The 20 crystals that contain platinum below are listed with their density, Fermi velocity and mean nearest-neighbour distance, computed by rev-vdW-DF2 in VASP. Unlike the other columns, the mean atomic mass requires no calculation beyond the formula.

```
crystal	structure	density (g/cm³)	mean atomic mass (u)	mean Fermi velocity (×10⁵ m/s)	mean nearest-neighbour distance (Å)
NiPtS2	R3m	8.1	79.5	4.8	2.249
Al2Pt	antifluorite	8.0	83.0	9.9	2.565
CoPtSiGe	P4mm	10.7	88.7	3.0	2.378
PdPtS2	R3m	8.6	91.4	5.7	2.327
MgGaAgPt	F-43m	10.1	99.2	10.1	2.764
Ni2Pt	I4/mmm	14.0	104.2	2.8	2.509
ZnGaAgPt	F-43m	11.7	109.5	9.6	2.726
AlPt	CsCl type	12.6	111.0	10.1	2.666
Nb2PtRu	P4/mmm	12.5	120.5	4.5	2.768
GaInAgPt	F-43m	11.3	121.9	8.9	2.856
PtRu3	Cu3Au type	14.8	124.6	5.7	2.702
FePt	CsCl type	14.9	125.5	3.0	2.628
PdPtTe2	R3m	10.1	139.2	7.5	2.623
Pt2Si	I4/mmm	14.8	139.4	10.6	2.482
Pt2Ge	I4/mmm	15.1	154.3	10.1	2.555
MnPt3	Cu3Au type	17.9	160.0	3.9	2.760
NiPt3	Cu3Au type	18.6	161.0	3.0	2.727
Pt2Sn	I4/mmm	14.5	169.6	10.3	2.719
Au3Pt	Cu3Au type	19.3	196.5	6.3	2.883
Hg2Pt	P4/mmm	14.6	198.8	8.9	2.816
```

Extremes of Fermi velocity: maximum 10.6 ×10⁵ m/s (Pt2Si), minimum 2.8 ×10⁵ m/s (Ni2Pt). No trend linking mean atomic mass to Fermi velocity is evident in the data.

Although Nb2PtRu and GaInAgPt nearly agree in mean atomic mass, at 120.5 u and 121.9 u, their values of Fermi velocity are distinct: 4.5 ×10⁵ m/s and 8.9 ×10⁵ m/s. The 3 crystals that contain nickel have a mean Fermi velocity of 3.5 ×10⁵ m/s, the remaining ones 7.5 ×10⁵ m/s.